### Crystals that contain rhenium: formation energy and volume per atom

With the unnamed code, the formation energy and volume per atom were computed at the rVV10 level for 20 crystals that contain rhenium, which are collected in the following table. The column for the mean atomic mass is derived from the chemical formula of each crystal.

```
crystal,structure,formation energy (eV/atom),volume per atom (Å³),mean atomic mass (u)
Ta2Re2Te7Se,P3m1,-0.0198,26.8,142.2
ReTe2,Pa-3,0.3121,24.4,147.1
ReMoTe3S,P3m1,-0.0916,24.0,116.2
ReW3Te4Se4,P3m1,-0.0976,23.9,130.3
ReSnSe2S2,Cm,-0.2799,23.5,87.8
NbReTeSe3,P3m1,-0.3004,23.4,107.3
Re4Te3Se3S2,P3m1,0.0313,22.1,119.1
ReSnSeS3,P3m1,-0.2473,22.1,80.0
ReMoTe2S2,P3m1,-0.2703,21.8,100.2
Re2TeSeS2,P3m1,-0.0906,21.1,107.2
Pt2ReSnS8,Cm,-0.4017,20.7,79.3
ReWTeS3,P2_1/m,-0.4417,20.6,99.0
Re2TeS3,P3m1,-0.1898,20.2,99.4
ReW2SnS8,P3m1,-0.5203,19.7,77.4
ReW3TeS7,P3m1,-0.6762,19.3,90.8
RePBr,P-6m2,0.2685,19.2,99.0
VRe3Se2S6,P3m1,-0.4392,18.9,80.0
ReW2MoS8,P3m1,-0.7769,18.5,75.5
ReMo3S8,Pmm2,-0.8214,18.5,60.9
ReMoO6,P2_1/m,-1.8714,12.6,47.3
```

The largest volume per atom in the table is found for Ta2Re2Te7Se (26.8 Å³), the smallest for ReMoO6 (12.6 Å³). In general, a larger volume per atom goes with a higher mean atomic mass in this table, although the relation does not hold for every pair. Against this tendency, the mean atomic mass of ReSnSeS3 (80.0 u) is lower than that of Re2TeS3 (99.4 u), even though the volume per atom of ReSnSeS3 (22.1 Å³) is larger than that of Re2TeS3 (20.2 Å³). The volume per atom of ReW3Te4Se4 is 23.9 Å³ and that of ReSnSe2S2 is 23.5 Å³, so the two are close in this respect. Their mean atomic mass, however, is 130.3 u and 87.8 u respectively. It is not shown by calculations of this type that all of these crystals can be made. Some have so far only been described on paper.